For 11 films that contain phosphorus, the band gap and surface energy were calculated with PBE, using CP2K 2026.2, and are collected in the table.

| crystal | crystal structure | film | band gap (eV) | surface energy (J/m²) |
|---|---|---|---|---|
| NbVP2(010) | Imm2 | 9.9 Å | 0.0 | 2.59 |
| CoWP(100) | Pnma | 11.6 Å | 0.0 | 2.92 |
| MoP(11-20) | WC type | 4.9 Å | 0.0 | 2.22 |
| TaNbP2(010) | Imm2 | 10.0 Å | 0.0 | 2.71 |
| Ta2AsP(11-20) | P-6m2 | 5.0 Å | 0.0 | 1.99 |
| Al2In3As4P(010) | Cm | 6.3 Å | 0.6 | 0.60 |
| In2AsP(11-20) | R3m | 10.7 Å | 0.8 | 0.50 |
| Al4GaAs4P(11-20) | R3m | 8.0 Å | 1.2 | 0.71 |
| In2SbP(11-20) | P3m1 | 4.4 Å | 1.7 | 0.28 |
| AlGa2P2N(010) | Cm | 7.3 Å | 1.7 | 0.76 |
| Li3PSe2S2(110) | Fmm2 | 8.7 Å | 2.2 | 0.28 |

In general, the band gap is smaller where the surface energy is higher. An exception is seen for AlGa2P2N(010) and In2AsP(11-20): AlGa2P2N(010) has the higher surface energy of the two (0.76 J/m² against 0.50 J/m²), yet its band gap is larger (1.7 eV against 0.8 eV). Among the listed crystals, 3 contain indium. Their mean surface energy is 0.46 J/m², compared with 1.77 J/m² for the rest.